Overview of the calculated maximum zone-centre phonon frequency without LO shift, elastic constant C13 and mean nearest-neighbour distance of crystals of space group P-3m1

The table collects the calculated maximum zone-centre phonon frequency without LO shift, elastic constant C13 and mean nearest-neighbour distance of 10 crystals of space group P-3m1, obtained with MACE-MPA-0 as implemented in MACE.

\begin{tabular}{lrrr}
\hline
crystal & max. phonon at Γ, no LO shift (cm⁻¹) & C13 (GPa) & mean nearest-neighbour distance (Å) \\
\hline
NbV2C3 & 622.56 & 233.8 & 2.115 \\
ZrNb2CN2 & 492.67 & 216.2 & 2.246 \\
Ti2NbCN2 & 631.77 & 199.9 & 2.154 \\
Co2PdSi6 & 368.88 & 141.2 & 2.312 \\
NiCu3Pt2 & 239.70 & 112.5 & 2.598 \\
CoCuPd & 234.66 & 95.0 & 2.599 \\
Sc5InN6 & 616.21 & 80.8 & 2.262 \\
Hf5NbC4 & 590.97 & 67.0 & 2.236 \\
LaCeCu2Sn2 & 170.80 & 45.9 & 2.871 \\
CdPb2Se3 & 162.71 & 36.9 & 2.997 \\
\hline
\end{tabular}

The highest maximum zone-centre phonon frequency without LO shift in the table is found for Ti2NbCN2 (631.77 cm⁻¹), and the lowest maximum zone-centre phonon frequency without LO shift for CdPb2Se3 (162.71 cm⁻¹). Across the table, a higher maximum zone-centre phonon frequency without LO shift mostly coincides with a smaller mean nearest-neighbour distance.

The tendency does not hold for Ti2NbCN2 and NbV2C3. With a maximum zone-centre phonon frequency without LO shift of 631.77 cm⁻¹, Ti2NbCN2 exceeds NbV2C3 (622.56 cm⁻¹), but its mean nearest-neighbour distance, 2.154 Å, is larger than that of NbV2C3, 2.115 Å. For the remaining crystals the mean maximum zone-centre phonon frequency without LO shift is 298.83 cm⁻¹, whereas for the 4 crystals that contain niobium it is 584.49 cm⁻¹.